Calculated maximum zone-centre phonon frequency without LO shift, formation energy and minimum optical phonon frequency of crystals of space group R3m that contain phosphorus

We calculated the maximum zone-centre phonon frequency without LO shift, formation energy and minimum optical phonon frequency of 12 crystals of space group R3m that contain phosphorus with PBEsol as implemented in VASP, and the table that follows reports the values obtained.

| crystal | max. phonon at Γ, no LO shift (cm⁻¹) | formation energy (eV/atom) | min. optical phonon at Γ (cm⁻¹) |
|---|---|---|---|
| AlIn6Sb4P3 | 315.97 | -0.084 | 21.39 |
| In5Sb3P2 | 299.02 | -0.073 | 25.26 |
| GaIn3Sb2P2 | 334.50 | -0.123 | 28.90 |
| In5As4P | 307.90 | -0.189 | 30.99 |
| Ga4SbAsP2 | 349.30 | -0.254 | 40.12 |
| AlInBiP | 403.08 | -0.068 | 41.46 |
| AlTlAsP | 407.86 | -0.121 | 47.82 |
| Al3Ga2AsP4 | 452.97 | -0.473 | 54.00 |
| Al4As2PN | 675.85 | -0.442 | 54.46 |
| AlTlP2 | 410.85 | -0.137 | 60.89 |
| ZnGaPS | 371.87 | -0.588 | 70.13 |
| KPCO | 1794.02 | -0.586 | 70.40 |

As a rule, though not without exceptions, the crystals with a higher formation energy are those with a lower minimum optical phonon frequency. An exception to the trend appears when AlInBiP is compared with GaIn3Sb2P2. The formation energy of AlInBiP, -0.068 eV/atom, is higher than that of GaIn3Sb2P2, -0.123 eV/atom, and still its minimum optical phonon frequency is higher, 41.46 cm⁻¹ against 28.90 cm⁻¹.

A second departure from this tendency appears for AlTlAsP and In5As4P: although AlTlAsP has the higher formation energy (-0.121 eV/atom against -0.189 eV/atom), its minimum optical phonon frequency of 47.82 cm⁻¹ is higher than the 30.99 cm⁻¹ found for In5As4P. Splitting the table into the 5 crystals that contain indium and the rest, we obtain mean formation energy values of -0.107 eV/atom and -0.372 eV/atom, respectively.